Using VASP 6.6.1 at the PBEsol level, we calculated the minimum direct gap, effective hole mass, volume per atom and effective electron mass of 10 crystals of space group I-4m2. The values are listed below.

\begin{tabular}{lrrrr}
\hline
crystal & minimum direct gap (eV) & hole mass (mₑ) & volume per atom (Å³) & electron mass (mₑ) \\
\hline
Be4CdS5 & 2.65 & 0.61 & 15.962 & 0.43 \\
Sc5Al2InN8 & 2.33 & 2.25 & 13.367 & 0.35 \\
Be4CdTe5 & 1.63 & 0.31 & 24.254 & 0.37 \\
Ga5As2P3 & 1.17 & 0.16 & 21.080 & 0.09 \\
Zn5Te3Se2 & 0.96 & 0.19 & 25.668 & 0.08 \\
Al3Ga2SbAs4 & 0.84 & 0.15 & 24.065 & 0.08 \\
Cd3SeS2 & 0.77 & 0.22 & 25.907 & 0.09 \\
RbMg2AsSe & 0.66 & 0.96 & 31.790 & 0.13 \\
Zn2Cd3TeS4 & 0.55 & 0.48 & 24.036 & 0.10 \\
Pb5TeS4 & 0.39 & 0.57 & 36.942 & 0.65 \\
\hline
\end{tabular}

On the whole, the minimum direct gap is smaller where the volume per atom is larger. Compare Zn5Te3Se2 with Zn2Cd3TeS4: Zn5Te3Se2 has the larger volume per atom (25.668 Å³ against 24.036 Å³) but the larger minimum direct gap (0.96 eV against 0.55 eV). Compare Be4CdTe5 and Zn2Cd3TeS4. Their volumes per atom are close, 24.254 Å³ and 24.036 Å³, yet their minimum direct gaps are not: 1.63 eV for Be4CdTe5 against 0.55 eV for Zn2Cd3TeS4. Bear in mind that these calculations say nothing about whether every crystal here can be synthesised. Some are known only as computed structures.